The density of states near the Fermi level and work function given here for 9 single layers are calculated values (r2SCAN+rVV10, VASP). Prior to these calculations, the crystal structures were relaxed with PBEsol.

```json
[
  {"crystal": "TiSe2", "DOS within 0.2 eV of the Fermi level (states/eV per atom)": 0.254, "work function (eV)": 5.4},
  {"crystal": "ReMoTe4", "DOS within 0.2 eV of the Fermi level (states/eV per atom)": 0.331, "work function (eV)": 4.5},
  {"crystal": "ReMoS4", "DOS within 0.2 eV of the Fermi level (states/eV per atom)": 0.471, "work function (eV)": 4.6},
  {"crystal": "NbWTe4", "DOS within 0.2 eV of the Fermi level (states/eV per atom)": 0.601, "work function (eV)": 5.1},
  {"crystal": "CuTe", "DOS within 0.2 eV of the Fermi level (states/eV per atom)": 0.308, "work function (eV)": 4.5},
  {"crystal": "TaNbPdS6", "DOS within 0.2 eV of the Fermi level (states/eV per atom)": 0.154, "work function (eV)": 5.6},
  {"crystal": "ReWTe4", "DOS within 0.2 eV of the Fermi level (states/eV per atom)": 0.319, "work function (eV)": 4.3},
  {"crystal": "Zn2TeSe", "DOS within 0.2 eV of the Fermi level (states/eV per atom)": 0.247, "work function (eV)": 4.7},
  {"crystal": "TaWTe4", "DOS within 0.2 eV of the Fermi level (states/eV per atom)": 0.594, "work function (eV)": 5.0}
]
```

Within this table, the work function cannot be inferred from the density of states near the Fermi level. The two show no clear trend. The largest work function in the table is found for TaNbPdS6, with 5.6 eV. The smallest work function is that of ReWTe4, with 4.3 eV. A mean work function of 4.5 eV is found for the 3 crystals that contain rhenium, and one of 5.0 eV for the rest.